The calculations used PBE+D3(BJ) in CP2K and cover 8 films with (100) faces. For each, the table gives the density of states near the Fermi level and work function. The geometries come from an earlier relaxation with PBE.

```
crystal	crystal structure	film	DOS within 0.2 eV of the Fermi level (states/eV per atom)	work function (eV)
Li2Mg(100)	Cmcm	9.8 Å	0.497	3.70
Au9HgSn2(100)	C2	13.1 Å	0.301	4.66
Ga3AsN2(100)	I-4m2	5.3 Å	0.147	4.17
Si3GeC2(100)	I-4m2	8.2 Å	0.187	4.63
Ag3Sn(100)	Pmmn	4.9 Å	0.528	4.38
Na2Au3(100)	Immm	4.8 Å	0.553	4.53
AlAu(100)	P2_1/m	12.8 Å	0.270	4.44
CuSe2(100)	Pnnm	12.7 Å	0.512	5.02
```

CuSe2(100) shows the largest work function, 5.02 eV. At the other end, Li2Mg(100) has the smallest work function, 3.70 eV. In this table, the density of states near the Fermi level and the work function show no clear relation.